How crystals that contain germanium compare in volume per atom, density and formation energy

The volume per atom, density and formation energy shown for these 18 crystals that contain germanium are calculated values, obtained with PBEsol in GPAW.

```json
[
  {"crystal": "Cs2GeSnI6 (Fm-3m)", "volume per atom (Å³)": 42.9, "density (g/cm³)": 4.712, "formation energy (eV/atom)": -1.09},
  {"crystal": "Si7GeSn12 (Pm)", "volume per atom (Å³)": 28.6, "density (g/cm³)": 4.921, "formation energy (eV/atom)": 0.12},
  {"crystal": "Ba3CdSiGe4 (Cm)", "volume per atom (Å³)": 26.6, "density (g/cm³)": 5.839, "formation energy (eV/atom)": -0.46},
  {"crystal": "Ge9Pb (Imm2)", "volume per atom (Å³)": 24.5, "density (g/cm³)": 5.840, "formation energy (eV/atom)": 0.07},
  {"crystal": "SiGePb4C2 (Pm)", "volume per atom (Å³)": 24.2, "density (g/cm³)": 8.180, "formation energy (eV/atom)": 1.05},
  {"crystal": "Si3Ge4Pb (P-4m2)", "volume per atom (Å³)": 23.5, "density (g/cm³)": 5.130, "formation energy (eV/atom)": 0.13},
  {"crystal": "Ge2Pb5C3 (P3m1)", "volume per atom (Å³)": 22.6, "density (g/cm³)": 8.934, "formation energy (eV/atom)": 1.06},
  {"crystal": "Ag2GeS3 (Cmc2_1)", "volume per atom (Å³)": 21.6, "density (g/cm³)": 4.920, "formation energy (eV/atom)": -0.24},
  {"crystal": "GeSe (rock salt)", "volume per atom (Å³)": 21.4, "density (g/cm³)": 5.875, "formation energy (eV/atom)": -0.25},
  {"crystal": "Ge7SnSe4S4 (Cmmm)", "volume per atom (Å³)": 20.9, "density (g/cm³)": 5.320, "formation energy (eV/atom)": -0.27},
  {"crystal": "GaGe2Sn (Pmm2)", "volume per atom (Å³)": 20.4, "density (g/cm³)": 6.793, "formation energy (eV/atom)": 0.12},
  {"crystal": "MgGeSeC (R3m)", "volume per atom (Å³)": 19.4, "density (g/cm³)": 4.016, "formation energy (eV/atom)": 0.34},
  {"crystal": "Y2InPdGe4 (P4/mmm)", "volume per atom (Å³)": 19.2, "density (g/cm³)": 7.437, "formation energy (eV/atom)": -0.58},
  {"crystal": "Ti3Co2NiSi2Ge (Pm)", "volume per atom (Å³)": 12.9, "density (g/cm³)": 6.420, "formation energy (eV/atom)": -0.80},
  {"crystal": "Co2NiSiGe (P3m1)", "volume per atom (Å³)": 12.0, "density (g/cm³)": 7.655, "formation energy (eV/atom)": -0.36},
  {"crystal": "NbInSiGeO8 (I-4m2)", "volume per atom (Å³)": 11.1, "density (g/cm³)": 5.458, "formation energy (eV/atom)": -2.19},
  {"crystal": "LaGeB12 (P4/mmm)", "volume per atom (Å³)": 10.1, "density (g/cm³)": 4.024, "formation energy (eV/atom)": -0.10},
  {"crystal": "MgGeO3 (R-3)", "volume per atom (Å³)": 9.8, "density (g/cm³)": 4.894, "formation energy (eV/atom)": -2.23}
]
```

No clear link between formation energy and density emerges from these rows. A mean density of 7.021 g/cm³ for the 4 crystals that contain lead stands against 5.592 g/cm³ for all the others. Not all of these crystals are known to be makeable. Calculations like these cannot settle that, and some of the crystals exist only on paper.